Elastic constant C12 and elastic constant C44 of crystals of space group P4/m

This table holds calculated values of elastic constant C12 and elastic constant C44 for 12 crystals of space group P4/m. The calculations used SevenNet-l3i5 and were run in SevenNet. No calculation was needed for the mean atomic mass, which follows from the formula. It remains open from these calculations whether all of the crystals can be made, since some exist only on paper.

| crystal | mean atomic mass (u) | C12 (GPa) | C44 (GPa) |
|---|---|---|---|
| MnCr4FeB4 | 36 | 191 | 207.25 |
| Cr4FeCoB4 | 37 | 201 | 200.34 |
| MnFeW4B4 | 89 | 250 | 171.16 |
| Li2TaPO6 | 32 | 124 | 101.49 |
| Sr2HfSnO6 | 57 | 94 | 88.53 |
| Na2TaNbO6 | 42 | 69 | 72.40 |
| Li2TaSbO6 | 41 | 116 | 69.62 |
| Li2NbSbO6 | 32 | 113 | 66.17 |
| Li2NbVO6 | 25 | 102 | 63.11 |
| Li2TaNbO6 | 38 | 105 | 60.59 |
| Li2NbBiO6 | 41 | 105 | 43.33 |
| Cs2GeSnI6 | 122 | 7 | 5.55 |

As the elastic constant C44 grows, the elastic constant C12 tends to grow with it, though not in every case. An exception appears between Na2TaNbO6 (elastic constant C44 72.40 GPa, elastic constant C12 69 GPa) and Li2TaNbO6 (elastic constant C44 60.59 GPa, elastic constant C12 105 GPa). The elastic constant C44 is higher for Na2TaNbO6, but its elastic constant C12 is lower. Among the 3 crystals that contain iron, the elastic constant C44 averages 192.92 GPa. Outside this group the average is 63.42 GPa. The elastic constant C44 is highest for MnCr4FeB4 at 207.25 GPa and lowest for Cs2GeSnI6 at 5.55 GPa.